### Densities of states near the Fermi level for a set of crystals of space group C2/m

For 10 crystals of space group C2/m, the table gives densities of states near the Fermi level. The values come from r2SCAN calculations that I run in GPAW. No calculation goes into the mean atomic mass. The formula fixes it.

<table>
<tr><th>crystal</th><th>DOS within 0.2 eV of the Fermi level (states/eV per atom)</th><th>mean atomic mass (u)</th></tr>
<tr><td>BaHgPb</td><td>0.2</td><td>181.71</td></tr>
<tr><td>InAu2</td><td>0.3</td><td>169.59</td></tr>
<tr><td>HfNbRe2</td><td>0.5</td><td>160.95</td></tr>
<tr><td>NbW2Mo3</td><td>0.4</td><td>124.74</td></tr>
<tr><td>Hf3As4</td><td>0.2</td><td>119.31</td></tr>
<tr><td>In3Ag2Sn</td><td>0.4</td><td>113.15</td></tr>
<tr><td>RhRu2</td><td>0.9</td><td>101.68</td></tr>
<tr><td>OsSe4</td><td>0.3</td><td>101.22</td></tr>
<tr><td>AlNi</td><td>0.5</td><td>42.84</td></tr>
<tr><td>Si3C</td><td>0.1</td><td>24.07</td></tr>
</table>

The density of states near the Fermi level ranges from 0.1 states/eV per atom for Si3C up to 0.9 states/eV per atom for RhRu2. The density of states near the Fermi level tells you little about the mean atomic mass here. The two show no clear link in this table.